All values in this table were calculated with r2SCAN, using GPAW. It covers the ionisation energy and surface energy of 12 films that contain phosphorus.

| crystal | crystal structure | film | ionisation energy (eV) | surface energy (J/m²) |
|---|---|---|---|---|
| AlP(10-10) | wurtzite | 6.7 Å | 6.0 | 0.89 |
| BP(10-10) | wurtzite | 13.8 Å | 5.1 | 1.60 |
| LuPO4(110) | I4_1/amd | 9.6 Å | 7.8 | 1.12 |
| P3N5(100) | Imm2 | 3.9 Å | 5.1 | 2.73 |
| RhPSe(110) | P2_13 | 8.2 Å | 4.7 | 1.82 |
| Al2InPN2(11-20) | P3m1 | 3.5 Å | 5.9 | 0.75 |
| AlTlAsP(11-20) | P3m1 | 12.3 Å | 5.0 | 0.42 |
| Li4PH(001) | I4_1/a | 9.0 Å | 3.5 | 0.71 |
| CdP2(010) | Pna2_1 | 8.2 Å | 5.0 | 0.80 |
| InP(11-20) | wurtzite | 4.1 Å | 5.8 | 0.56 |
| AlInAsP(100) | Pmn2_1 | 8.2 Å | 5.6 | 0.77 |
| BiPO4(001) | Cmcm | 7.2 Å | 7.4 | 0.36 |

P3N5(100) came out with the highest surface energy, 2.73 J/m². At the other end, BiPO4(001) gave 0.36 J/m². No clear relation between the ionisation energy and the surface energy was found in this table. P3N5(100) and AlTlAsP(11-20) had nearly the same ionisation energy (5.1 eV and 5.0 eV) but clearly different surface energy: 2.73 J/m² against 0.42 J/m².